This table brings together the maximum zone-centre phonon frequency without LO shift, Fermi velocity and elastic constant C33 of 8 crystals of space group I4/mmm. The numbers come from calculations with PBEsol in VASP.

| crystal | max. phonon at Γ, no LO shift (cm⁻¹) | mean Fermi velocity (×10⁵ m/s) | C33 (GPa) |
|---|---|---|---|
| Ti2In | 236 | 2.573 | 168.05 |
| Al3Mo | 379 | 3.106 | 269.20 |
| TaNi2 | 257 | 4.173 | 423.15 |
| NbPd3 | 210 | 4.586 | 329.90 |
| InNi2Cu | 252 | 6.623 | 200.33 |
| Ag3Pt | 189 | 8.979 | 180.81 |
| InCuPd2 | 208 | 10.222 | 200.00 |
| InAu2 | 151 | 11.053 | 236.90 |

On the whole, the Fermi velocity and the maximum zone-centre phonon frequency without LO shift run against each other: where the Fermi velocity is higher, the maximum zone-centre phonon frequency without LO shift tends to be lower. Not every crystal fits, though. TaNi2 has a Fermi velocity of 4.173 ×10⁵ m/s against 2.573 ×10⁵ m/s for Ti2In, but its maximum zone-centre phonon frequency without LO shift, at 257 cm⁻¹, is higher than the 236 cm⁻¹ of Ti2In. The highest maximum zone-centre phonon frequency without LO shift belongs to Al3Mo and the lowest maximum zone-centre phonon frequency without LO shift to InAu2, with 379 cm⁻¹ and 151 cm⁻¹ respectively.